**Table of ionisation energy, electron affinity and minimum direct gap for films with (010) faces that contain selenium**

For 11 films with (010) faces that contain selenium, the ionisation energy, electron affinity and minimum direct gap were calculated in VASP with r2SCAN, and the table collects the results.

| crystal | crystal structure | film | ionisation energy (eV) | electron affinity (eV) | minimum direct gap (eV) |
|---|---|---|---|---|---|
| Pb3Se2S(010) | Immm | 6.0 Å | 4.6 | 2.81 | 1.8 |
| Pb4Te2SeS(010) | C2/m | 11.0 Å | 4.6 | 4.14 | 0.6 |
| ZrHfSe4(010) | P2_1/m | 7.9 Å | 5.5 | 4.37 | 1.1 |
| Zn5Te4Se(010) | Cm | 6.4 Å | 5.5 | 3.55 | 2.3 |
| Cd3Te2Se(010) | Imm2 | 20.2 Å | 5.6 | 4.28 | 1.3 |
| BeCd4Te3Se2(010) | Cm | 8.7 Å | 5.8 | 3.77 | 2.0 |
| Lu2Se3(010) | Immm | 11.0 Å | 5.8 | 3.91 | 2.0 |
| Zn3SeS2(010) | Imm2 | 17.3 Å | 6.0 | 3.56 | 2.5 |
| Cd5Se2S3(010) | Cm | 4.2 Å | 6.1 | 3.71 | 2.4 |
| MgZn2Se3(010) | Imm2 | 18.3 Å | 6.3 | 3.87 | 2.5 |
| LiInSe2(010) | Pna2_1 | 4.2 Å | 6.4 | 3.73 | 2.7 |

Across the table, the 4 crystals that contain sulfur had a mean ionisation energy of 5.3 eV, and the others one of 5.8 eV. On the whole, the ionisation energy rose with the minimum direct gap, though not in every case. This did not hold for Pb3Se2S(010) and ZrHfSe4(010). Pb3Se2S(010) had a larger minimum direct gap (1.8 eV, against 1.1 eV for ZrHfSe4(010)), and yet its ionisation energy was lower: 4.6 eV against 5.5 eV.